Calculated formation energy, lattice parameter c, phonon-limited resistivity at 300 K and mean nearest-neighbour distance for crystals of space group P-31m

The following 11 crystals of space group P-31m were calculated with r2SCAN in the unnamed plane-wave code. The table gives their formation energy, lattice parameter c, phonon-limited resistivity at 300 K and mean nearest-neighbour distance.

\begin{tabular}{lrrrr}
\hline
crystal & formation energy (eV/atom) & c (Å) & resistivity from phonons at 300 K (μΩ cm) & mean nearest-neighbour distance (Å) \\
\hline
Ti6O & -0.889 & 4.726 & 65.6 & 2.09 \\
Nb2N & -1.057 & 4.984 & 32.9 & 2.16 \\
Mo2C & -0.153 & 4.751 & 48.8 & 2.10 \\
Mo2N & -0.318 & 4.804 & 56.3 & 2.07 \\
Sc6O & -0.912 & 5.218 & 72.1 & 2.24 \\
Y6O & -0.872 & 5.693 & 85.2 & 2.45 \\
Ta2N & -1.029 & 4.933 & 29.8 & 2.15 \\
Ta6CN2 & -0.917 & 4.925 & 27.6 & 2.16 \\
Nb6CN2 & -0.915 & 4.975 & 26.2 & 2.17 \\
Ti2N & -1.403 & 4.752 & 105.2 & 2.09 \\
V6CN2 & -0.939 & 4.509 & 31.1 & 1.99 \\
\hline
\end{tabular}

At 105.2 μΩ cm, the phonon-limited resistivity at 300 K of Ti2N is the highest in the set. The phonon-limited resistivity at 300 K of Nb6CN2, 26.2 μΩ cm, is the lowest. No consistent trend links the phonon-limited resistivity at 300 K to the formation energy across these crystals.